### Surface energy and ionisation energy of films that contain oxygen

Calculated with PBE in ABINIT: surface energy and ionisation energy of 8 films that contain oxygen.

```json
[
  {"crystal": "CdO(110)", "crystal structure": "zinc blende", "film": "10.9 Å", "surface energy (J/m²)": 0.68, "ionisation energy (eV)": 5.718},
  {"crystal": "BaSrO2(110)", "crystal structure": "P4/mmm", "film": "5.4 Å", "surface energy (J/m²)": 0.30, "ionisation energy (eV)": 2.854},
  {"crystal": "SiO2(100)", "crystal structure": "rutile", "film": "6.4 Å", "surface energy (J/m²)": 0.98, "ionisation energy (eV)": 8.723},
  {"crystal": "TiO2(10-11)", "crystal structure": "P3_121", "film": "7.8 Å", "surface energy (J/m²)": 0.33, "ionisation energy (eV)": 7.862},
  {"crystal": "Al2CO(11-20)", "crystal structure": "P-6m2", "film": "5.2 Å", "surface energy (J/m²)": 1.28, "ionisation energy (eV)": 4.828},
  {"crystal": "MgAlGaO4(11-20)", "crystal structure": "R3m", "film": "6.3 Å", "surface energy (J/m²)": 0.70, "ionisation energy (eV)": 6.130},
  {"crystal": "CsClO3(100)", "crystal structure": "Pmn2_1", "film": "16.4 Å", "surface energy (J/m²)": 0.12, "ionisation energy (eV)": 6.260},
  {"crystal": "MgO(110)", "crystal structure": "rock salt", "film": "6.0 Å", "surface energy (J/m²)": 2.11, "ionisation energy (eV)": 4.759}
]
```

No clear link between ionisation energy and surface energy appears here. Al2CO(11-20) and MgO(110) have nearly the same ionisation energy, 4.828 eV and 4.759 eV. Their surface energy differs clearly: 1.28 J/m² against 2.11 J/m². SiO2(100) has the highest ionisation energy in the table, 8.723 eV. BaSrO2(110) has the lowest, 2.854 eV.